Table: mean nearest-neighbour distance, longitudinal speed of sound and bulk modulus for crystals that contain zirconium

I calculated the mean nearest-neighbour distance, longitudinal speed of sound and bulk modulus of 7 crystals that contain zirconium with PBEsol in Quantum ESPRESSO. The results are in the table.

```
crystal      structure  mean nearest-neighbour distance (Å)  longitudinal speed of sound (km/s)  bulk modulus (GPa)
ZrAl3       Cu3Au type                                2.877                                6.94              109.32
Ba2ZrPbO6        Fm-3m                                2.263                                5.81              142.51
Li4ZrTiO6           C2                                2.005                                7.53              120.52
ZrP          rock salt                                2.616                                6.78              147.42
ZrSiC2          P6_3mc                                1.950                                7.07              165.99
ZrSi              Pnma                                2.587                                7.03              150.86
ZrHfTiGeO8         I-4                                1.867                                6.49              221.22
```

The bulk modulus and the mean nearest-neighbour distance mostly run opposite: where the bulk modulus is higher, the mean nearest-neighbour distance tends to be smaller. Not every pair follows the tendency. ZrP has a higher bulk modulus than Li4ZrTiO6 (147.42 GPa against 120.52 GPa), yet its mean nearest-neighbour distance of 2.616 Å is larger than the 2.005 Å of Li4ZrTiO6. Of the crystals in the table, ZrAl3 has the largest mean nearest-neighbour distance, 2.877 Å, and ZrHfTiGeO8 the smallest mean nearest-neighbour distance, 1.867 Å.